On the density of states near the Fermi level and Fermi velocity of crystals that contain tin

For 17 crystals that contain tin, the table gives the density of states near the Fermi level and Fermi velocity as calculated with LDA in FLEUR MaX-R8.1. Relaxation of the crystal structures had been done with PBEsol before the present calculations. The column of mean atomic mass follows from the chemical formula and was not calculated.

```
crystal,structure,DOS within 0.2 eV of the Fermi level (states/eV per atom),mean atomic mass (u),mean Fermi velocity (×10⁵ m/s)
AuSn,NiAs type,0.32,157.84,11.5
PtSn,NiAs type,0.37,156.90,9.6
InAu2Sn,P-6m2,0.32,156.87,10.2
IrSn,NiAs type,0.39,155.47,7.8
Au2PdSn,P-6m2,0.47,154.77,6.8
HfWSnC,R3m,0.50,123.26,4.8
SnSb,rock salt,0.45,120.23,13.5
LuZnSn,half-Heusler,0.54,119.69,6.2
SnPbAs2,R3m,0.49,118.94,6.0
GeSnPbC,R3m,0.43,102.64,7.8
SnAs,rock salt,0.32,96.82,14.8
HfGeSnC,R3m,0.48,95.46,4.1
NaSn2,Fmmm,0.43,86.80,9.3
Mn3Sn,I4/mmm,0.75,70.88,2.3
MgCuSn,half-Heusler,0.34,68.85,10.0
SnC,rock salt,0.43,65.36,6.7
Sc3Sn,Cu3Au type,1.93,63.39,1.9
```

No crystal here exceeds SnAs in Fermi velocity, and none falls below Sc3Sn. In most cases, where the density of states near the Fermi level is higher, the Fermi velocity is lower. Compare SnSb and PtSn: the first has the higher density of states near the Fermi level, 0.45 states/eV per atom against 0.37 states/eV per atom, but its Fermi velocity is higher, 13.5 ×10⁵ m/s against 9.6 ×10⁵ m/s.